This table presents the densities of states near the Fermi level of 11 crystals of space group P-6m2. The values were computed with PBE using GPAW. The atomic positions and cell shapes had been optimized beforehand with PBE+D3(BJ). The mean atomic mass given in the table is derived from the composition rather than from the calculations.

```
crystal     DOS within 0.2 eV of the Fermi level (states/eV per atom)  mean atomic mass (u)
WBiBr                                                            0.84                 157.6
WAsBr                                                            0.75                 112.9
ReSeS                                                            0.85                  99.1
ZrReSe4                                                          0.58                  98.9
ScNbSb2Cl2                                                       0.76                  75.4
VSnSe2S2                                                         0.57                  65.3
VInP2Br2                                                         0.58                  64.6
TiMoSe2S2                                                        0.21                  61.0
VWS4                                                             0.31                  60.5
ScNbAs2Cl2                                                       0.65                  59.8
ScNbP2Cl2                                                        0.57                  45.1
```

Of all the entries, ReSeS shows the highest density of states near the Fermi level (0.85 states/eV per atom) and TiMoSe2S2 the lowest (0.21 states/eV per atom). A higher mean atomic mass is usually accompanied by a higher density of states near the Fermi level in this table. An exception is VSnSe2S2 compared with ScNbAs2Cl2. Its mean atomic mass is higher: 65.3 u versus 59.8 u. Its density of states near the Fermi level is lower: 0.57 states/eV per atom versus 0.65 states/eV per atom. A further counterexample is provided by TiMoSe2S2 and ScNbP2Cl2. Although the mean atomic mass of TiMoSe2S2 is higher (61.0 u against 45.1 u), its density of states near the Fermi level is lower, at 0.21 states/eV per atom as opposed to 0.57 states/eV per atom for ScNbP2Cl2. In the series ScNbP2Cl2 0.57 states/eV per atom, ScNbAs2Cl2 0.65 states/eV per atom, ScNbSb2Cl2 0.76 states/eV per atom, where a single element is replaced by the next one down its group, the density of states near the Fermi level increases at every step.